Using the unnamed code at the PBEsol level, I obtained the Poisson's ratio, transverse speed of sound and elastic constant C33 of 16 crystals of two elements, as listed below.

| crystal | Poisson's ratio | transverse speed of sound (km/s) | C33 (GPa) |
|---|---|---|---|
| Nb3S4 (P6_3/m) | 0.27 | 3.3 | 180.35 |
| NaIn2 (P6_3/mmc) | 0.32 | 1.5 | 24.93 |
| TiAl (P4/mmm) | 0.25 | 4.3 | 176.74 |
| NbN (NiAs type) | 0.24 | 5.0 | 667.93 |
| TaV6 (I4/mmm) | 0.41 | 2.1 | 282.34 |
| Nb2N3 (P-3m1) | 0.28 | 4.7 | 747.85 |
| Ge11Pb (P3m1) | 0.26 | 2.5 | 131.06 |
| ThSb2 (P4/nmm) | 0.32 | 1.9 | 108.35 |
| ScCo (CsCl type) | 0.31 | 3.1 | 208.71 |
| GeO2 (rutile) | 0.26 | 4.6 | 535.85 |
| SiGe (R-3m) | 0.22 | 3.8 | 172.12 |
| NbRu2 (I4/mmm) | 0.37 | 2.6 | 402.95 |
| Nb8Ru (I4/mmm) | 0.37 | 2.5 | 311.71 |
| TaMo7 (P4/mmm) | 0.30 | 3.3 | 472.46 |
| PaSb2 (P4/nmm) | 0.29 | 2.1 | 140.53 |
| RuGe2 (I4/mcm) | 0.29 | 3.0 | 304.22 |

In most cases, the crystal with the higher transverse speed of sound has the lower Poisson's ratio. I note an exception in TaMo7 and Ge11Pb: TaMo7 has the higher transverse speed of sound (3.3 km/s, against 2.5 km/s for Ge11Pb), while its Poisson's ratio of 0.30 is higher than the 0.26 of Ge11Pb.